Calculated lattice parameter a, formation energy and band gap of crystals of space group Pmn2_1 that contain tin

The following table gathers calculated values of the lattice parameter a, formation energy and band gap for 7 crystals of space group Pmn2_1 that contain tin. All of them come from rev-vdW-DF2 calculations carried out in VASP 6.6.1.

\begin{tabular}{lrrr}
\hline
crystal & a (Å) & formation energy (eV/atom) & band gap (eV) \\
\hline
MgSnTeS & 4.2311 & -0.8194 & 0.688 \\
WSnSe4 & 3.5880 & -0.2812 & 0.000 \\
NiCuAgSn & 4.4274 & -0.0081 & 0.000 \\
SiSnTe2F2 & 4.2670 & -1.2171 & 0.489 \\
SiSnS2F2 & 4.6405 & -1.4677 & 1.149 \\
SiSnSe2F2 & 4.9303 & -1.3158 & 1.167 \\
SnPbTe2 & 4.5505 & -0.3498 & 0.387 \\
\hline
\end{tabular}

On the whole, the band gap is smaller in crystals whose formation energy is higher, although not in every case. The tendency breaks down for MgSnTeS and SiSnTe2F2: MgSnTeS has the higher formation energy of the two (−0.8194 eV/atom against −1.2171 eV/atom), yet its band gap (0.688 eV) is larger than that of SiSnTe2F2 (0.489 eV).